The table lists minimum direct gap, shear modulus and formation energy for 18 crystals of four elements. All values were calculated with r2SCAN in VASP.

\begin{tabular}{lrrrr}
\hline
crystal & structure & minimum direct gap (eV) & shear modulus (GPa) & formation energy (eV/atom) \\
\hline
GaBPN & Pmn2\_1 & 1.91 & 132.10 & -0.51 \\
Sr2HfGeO6 & Fm-3m & 5.38 & 116.13 & -3.15 \\
Nb2Co2SiGe & P-4m2 & 1.54 & 113.79 & -0.59 \\
Al4CSN2 & I-42m & 1.41 & 100.30 & -1.08 \\
Sc2AlInN4 & P-4m2 & 2.18 & 53.13 & -1.30 \\
Sr6BiSbN2 & Fm-3m & 0.56 & 40.86 & -1.11 \\
AlInSbP & P3m1 & 0.43 & 32.15 & -0.33 \\
Al4Bi2SbAs & P-42m & 0.76 & 31.65 & -0.18 \\
InCuSeS & Pmm2 & 0.23 & 25.04 & -0.60 \\
Ga2CuAgSe4 & I-4 & 0.56 & 23.91 & -0.55 \\
Mg2AlCuSe4 & I-42m & 1.96 & 22.41 & -1.10 \\
Ca3MgC4N8 & R-3m & 4.30 & 21.71 & -0.99 \\
CuAgBi2O4 & P-6m2 & 1.58 & 18.91 & -0.86 \\
AlCd2AgS4 & I-42m & 1.84 & 18.91 & -0.86 \\
RbMg4As2P & P4/mmm & 1.77 & 18.03 & -0.81 \\
HfBeAg2S4 & I-42m & 2.27 & 14.54 & -0.91 \\
ZrCdCu2Se4 & I-42m & 1.09 & 13.85 & -0.75 \\
Cs2AgSbBr6 & Fm-3m & 2.21 & 10.16 & -1.36 \\
\hline
\end{tabular}

Sorting by minimum direct gap gives no clear order in shear modulus. The two look unrelated in this set. 5 crystals here contain silver. Their mean shear modulus is 17.29 GPa. For the others, it is 55.47 GPa. The highest shear modulus in the table belongs to GaBPN. The lowest belongs to Cs2AgSbBr6.